## Results for crystals that contain indium: mean nearest-neighbour distance and formation energy

I computed the mean nearest-neighbour distance and formation energy for 8 crystals that contain indium with PBEsol, using GPAW 26.7.0, and collect the results in the following table. I obtained the mean atomic mass from the formula of each crystal, not from the calculations.

| crystal | structure | mean nearest-neighbour distance (Å) | formation energy (eV/atom) | mean atomic mass (u) |
|---|---|---|---|---|
| VInO4 | C2/m | 1.7706 | -2.0330 | 38.3 |
| KInS2 | I-42d | 2.6233 | -0.9414 | 54.5 |
| Sc4In2SbAs | P4/mmm | 2.9954 | -0.6454 | 75.8 |
| Ti3InC | Pm-3m | 2.2730 | -0.6292 | 54.1 |
| AlInSe3 | C2/m | 2.5422 | -0.6039 | 75.7 |
| AlGa2In2As5 | P1 | 2.4950 | -0.2861 | 77.1 |
| In3SbAsP | Imm2 | 2.6333 | -0.1383 | 95.4 |
| InCuAgRu | Pmmm | 2.7160 | 0.1502 | 96.8 |

In most cases, the crystal with the larger mean nearest-neighbour distance also has the higher mean atomic mass. Not every pair follows this. For KInS2 the mean nearest-neighbour distance is 2.6233 Å and for AlGa2In2As5 it is 2.4950 Å, so KInS2 has the larger mean nearest-neighbour distance, yet the mean atomic mass of KInS2, 54.5 u, is lower than that of AlGa2In2As5, 77.1 u.